Calculated density, Poisson's ratio, Debye temperature and longitudinal speed of sound, crystals of space group Amm2

Below are density, Poisson's ratio, Debye temperature and longitudinal speed of sound for 9 crystals of space group Amm2. All numbers come from our own PET-OMAD-S calculations in UPET 0.3.1.

```
crystal    density (g/cm³)  Poisson's ratio  elastic Debye temperature (K)  longitudinal speed of sound (km/s)
BaBC7                  3.3            0.231                            702                                8.44
Nb6B3C                 8.2            0.228                            618                                7.28
W2Si3Ge               10.6            0.192                            536                                6.33
TaW2CN2               15.7            0.271                            527                                6.19
Al4Sb3P                3.9            0.285                            300                                4.92
Zn4Te2SeS              5.4            0.298                            255                                4.14
ZrTiCu2                7.2            0.404                            255                                4.67
Ca2AgGe                4.4            0.295                            234                                3.80
Ba2GeSn5               6.6            0.276                            173                                2.90
```

The table shows the Debye temperature mostly running against the Poisson's ratio: higher Poisson's ratio, lower Debye temperature. Not every pair follows the pattern. For Zn4Te2SeS and Ba2GeSn5, the Poisson's ratios are 0.298 and 0.276, so Zn4Te2SeS has the higher Poisson's ratio, yet the Debye temperatures are 255 K and 173 K, and the Debye temperature of Zn4Te2SeS is the higher one.

Likewise, the comparison of BaBC7 with W2Si3Ge runs against the tendency. BaBC7 has the higher Poisson's ratio, 0.231 compared with 0.192, but its Debye temperature of 702 K is higher than the 536 K we compute for W2Si3Ge. Among these crystals, ZrTiCu2 shows the highest Poisson's ratio (0.404), while W2Si3Ge shows the lowest (0.192). TaW2CN2 and Ba2GeSn5 have nearly the same Poisson's ratio (0.271 and 0.276), but their Debye temperature differs clearly: 527 K against 173 K.